Table of density of states near the Fermi level and work function for films that contain hafnium

For 10 films that contain hafnium, the table gives the density of states near the Fermi level and work function as calculated with PBE in SIESTA. The crystal structures were relaxed beforehand with PBEsol, a different method from the one used for these values.

| crystal | crystal structure | film | DOS within 0.2 eV of the Fermi level (states/eV per atom) | work function (eV) |
|---|---|---|---|---|
| ZrHfAu4(100) | C2/m | 13.1 Å | 0.84 | 4.656 |
| HfNi4W(100) | C2/m | 7.8 Å | 0.91 | 4.248 |
| CaHfZnIr(110) | F-43m | 9.4 Å | 0.90 | 2.300 |
| Hf10Ag2Pd3(100) | – | 8 Å, Ag at the surface | 0.98 | 2.992 |
| HfTiSi2Ge2(110) | F222 | 6.5 Å | 0.44 | 4.510 |
| YHf(0001) | – | 11 Å, Hf at the surface | 2.07 | 3.398 |
| Hf2SiC(100) | Pmn2_1 | 6.4 Å | 0.37 | 3.844 |
| ZrHfSe4(11-20) | R-3m | 7.4 Å | 0.25 | 4.704 |
| HfAl2(10-10) | P6_3/mmc | 4.5 Å | 0.78 | 3.561 |
| HfTa(11-20) | R-3m | 6.1 Å | 1.21 | 2.875 |

On the whole, the density of states near the Fermi level is lower where the work function is larger. Compare ZrHfAu4(100) with Hf2SiC(100). The work function of ZrHfAu4(100) is larger (4.656 eV against 3.844 eV), while its density of states near the Fermi level is higher (0.84 states/eV per atom against 0.37 states/eV per atom). Compare YHf(0001) and CaHfZnIr(110) as well. The work function of YHf(0001) (3.398 eV) is larger than that of CaHfZnIr(110) (2.300 eV), while the density of states near the Fermi level of YHf(0001) is higher, with 2.07 states/eV per atom against 0.90 states/eV per atom. Looking at the work function column, the largest value belongs to ZrHfSe4(11-20) (4.704 eV) and the smallest to CaHfZnIr(110) (2.300 eV).